Volume per atom and density across crystals that contain iridium

Below you'll find 6 crystals that contain iridium with their volume per atom and density. These are calculated values. The method was optPBE-vdW, run in VASP 6.6.1. The mean atomic mass was not calculated. It is read off from the formula of each crystal.

```
crystal,volume per atom (Å³),density (g/cm³),mean atomic mass (u)
IrGe (C2/m),16.67,13.19,132.4
IrSi2 (fluorite),15.86,8.67,82.8
NiIr3Si8 (Pm-3m),15.26,7.80,71.7
NiIrSi4 (P4/mmm),14.73,6.82,60.5
Ni3IrSi8 (Pm-3m),14.14,5.80,49.4
Al3NiIrRu (P3m1),13.26,9.04,72.2
```

For density, IrGe is at the top with 13.19 g/cm³. Ni3IrSi8 is at the bottom with 5.80 g/cm³. Crystals with a higher mean atomic mass mostly have a higher density as well. It is a tendency, not a strict rule. Against this, IrSi2 has a higher mean atomic mass than Al3NiIrRu (82.8 u against 72.2 u). Its density, 8.67 g/cm³, is lower than that of Al3NiIrRu, 9.04 g/cm³. IrSi2 has the heavier atoms on average. It still comes out less dense than Al3NiIrRu. That is because its atoms take up more room: 15.86 Å³ for IrSi2, 13.26 Å³ for Al3NiIrRu. With density being mean atomic mass over volume per atom, the volume difference carries it.